**Calculated values of maximum gap near the Fermi level and defect formation energy for point defects in crystals that contain molybdenum**

All values in the table below are results of calculations with LDA in CP2K. They give the maximum gap near the Fermi level and defect formation energy of 7 point defects in crystals that contain molybdenum.

| crystal | crystal structure | defect | max. gap near the Fermi level (eV) | defect formation energy (eV) |
|---|---|---|---|---|
| MoSeS | P-6m2 | S-on-Se antisite, cell of 24 atoms | 0.65 | -0.696 |
| Mo2TeSe3 | P3m1 | Se-on-Mo antisite (next to 6 Se), cell of 24 atoms | 0.26 | 4.678 |
| Mo2TeSe2S | P3m1 | Mo-on-Se antisite (site 1 of 2), cell of 24 atoms | 0.22 | 4.693 |
| MoTeSe | P-6m2 | Te-on-Mo antisite (next to 6 Se), cell of 24 atoms | 0.35 | 4.529 |
| MoTe2 | P6_3/mmc | Mo-on-Te antisite, −2% biaxial strain in the (0001) plane, cell of 24 atoms | 0.28 | 4.843 |
| Mo4Te2Se5S | Pm | Se-on-Te antisite (site 2 of 2), cell of 24 atoms | 0.53 | -0.917 |
| Mo4Se7S | Pm | S-on-Se antisite (site 4 of 7), cell of 24 atoms | 0.74 | -0.628 |

Crystals with a higher defect formation energy tend to have a smaller maximum gap near the Fermi level. The tendency does not hold for the S-on-Se antisite in Mo4Se7S and the Se-on-Te antisite in Mo4Te2Se5S. With a defect formation energy of -0.628 eV, the S-on-Se antisite in Mo4Se7S exceeds the Se-on-Te antisite in Mo4Te2Se5S (-0.917 eV), but the maximum gap near the Fermi level of the S-on-Se antisite in Mo4Se7S, 0.74 eV, is larger than that of the Se-on-Te antisite in Mo4Te2Se5S, 0.53 eV. The defect formation energy ranges from -0.917 eV for the Se-on-Te antisite in Mo4Te2Se5S to 4.843 eV for the Mo-on-Te antisite in MoTe2. The energies listed are those of neutral defects, referred to the pure elements for the atoms added or removed.